The table below lists the work function and density of states near the Fermi level of 7 films that contain nickel. All values were calculated with PBEsol in SIESTA. Be aware that the structures were not relaxed with the same method. The relaxation was done earlier with PBE.

\begin{tabular}{lrrrr}
\hline
crystal & crystal structure & film & work function (eV) & DOS within 0.2 eV of the Fermi level (states/eV per atom) \\
\hline
NiPt(100) & C2/m & 13.1 Å & 5.366 & 1.67 \\
Fe3Ni2(100) & C2/m & 17.4 Å & 4.419 & 1.04 \\
CoNi3B2(110) & Fmm2 & 7.3 Å & 4.631 & 0.94 \\
CrNiTe2(010) & Imm2 & 11.4 Å & 4.448 & 0.72 \\
LuNi2B2C(100) & I4/mmm & 8.7 Å & 4.029 & 0.57 \\
TiNiSi(001) & P4/nmm & 12.4 Å & 3.251 & 0.56 \\
NiSi(001) & Pnma & 11.2 Å & 4.333 & 0.39 \\
\hline
\end{tabular}

As a rough rule in this set, the higher the density of states near the Fermi level, the larger the work function, with some pairs breaking the pattern. There are exceptions, Fe3Ni2(100) among them. Its density of states near the Fermi level (1.04 states/eV per atom) is higher than that of CoNi3B2(110) (0.94 states/eV per atom), while its work function (4.419 eV) is smaller than that of CoNi3B2(110) (4.631 eV). At 5.366 eV, NiPt(100) tops the table in work function, while TiNiSi(001) sits at the bottom with 3.251 eV.